### Crystals of space group P-4m2 that contain sulfur compared by linear thermal expansion coefficient at 300 K and transverse speed of sound

This table gives linear thermal expansion coefficient at 300 K and transverse speed of sound for 7 crystals of space group P-4m2 that contain sulfur. None of these values are measured. They come from PBEsol calculations carried out in VASP.

| crystal | linear thermal expansion at 300 K (×10⁻⁶/K) | transverse speed of sound (km/s) |
|---|---|---|
| Cd4Se3S | 3.93 | 1.701 |
| Cd2SeS | 4.02 | 1.764 |
| ZnCd3S4 | 4.75 | 2.069 |
| Be2SeS | 6.41 | 4.146 |
| Be2TeS | 7.36 | 3.499 |
| Zn2TeS | 7.92 | 2.326 |
| Hf2SiGeS2 | 8.31 | 3.345 |

Crystals with a larger linear thermal expansion coefficient at 300 K mostly have a higher transverse speed of sound as well, though this is a tendency and not a strict rule. Compare Zn2TeS with Be2SeS. Although Zn2TeS has the larger linear thermal expansion coefficient at 300 K (7.92 ×10⁻⁶/K versus 6.41 ×10⁻⁶/K), its transverse speed of sound of 2.326 km/s is lower than the 4.146 km/s of Be2SeS. The 3 crystals that contain cadmium have a mean transverse speed of sound of 1.845 km/s, compared with 3.329 km/s for the others. Be2SeS has the highest transverse speed of sound in the table (4.146 km/s), and Cd4Se3S the lowest (1.701 km/s).